For 15 sheets that contain molybdenum, the layer spacing and mean nearest-neighbour distance were calculated with PET-MAD-S 1.6+D3(BJ), using UPET 0.3.1. The results are given in the following table.

| crystal | form | layer spacing (Å) | mean nearest-neighbour distance (Å) |
|---|---|---|---|
| WMoTe2Se2 | 2 layers | 6.80 | 2.6101 |
| MoTeSe | 4 layers | 6.90 | 2.5991 |
| WMoTeSe3 | 2 layers | 6.74 | 2.5496 |
| Mo5Te2Se8 | 2 layers | 6.71 | 2.5469 |
| WMoSe4 | 3 layers | 6.59 | 2.5217 |
| MoPBr | 4 layers | 6.36 | 2.4801 |
| Mo2TeS3 | 2 layers | 7.02 | 2.4476 |
| MoSeS | 4 layers | 6.34 | 2.4474 |
| WMoSe2S2 | 3 layers | 6.30 | 2.4436 |
| Mo3Se2S4 | 2 layers | 6.33 | 2.4294 |
| WMoSeS3 | 3 layers | 6.22 | 2.4225 |
| MoS2 | 5 layers | 6.13 | 2.4041 |
| WMoS4 | 2 layers | 6.13 | 2.4033 |
| NbReMoS6 | 2 layers | 6.12 | 2.4013 |
| WMoO4 | 2 layers | 5.25 | 2.0114 |

Among these crystals the mean nearest-neighbour distance is largest for WMoTe2Se2 (2.6101 Å) and smallest for WMoO4 (2.0114 Å). The data show that a larger layer spacing is usually found alongside a larger mean nearest-neighbour distance. Against the tendency, WMoTeSe3 shows a larger mean nearest-neighbour distance than Mo2TeS3 (2.5496 Å against 2.4476 Å) together with a smaller layer spacing (6.74 Å against 7.02 Å).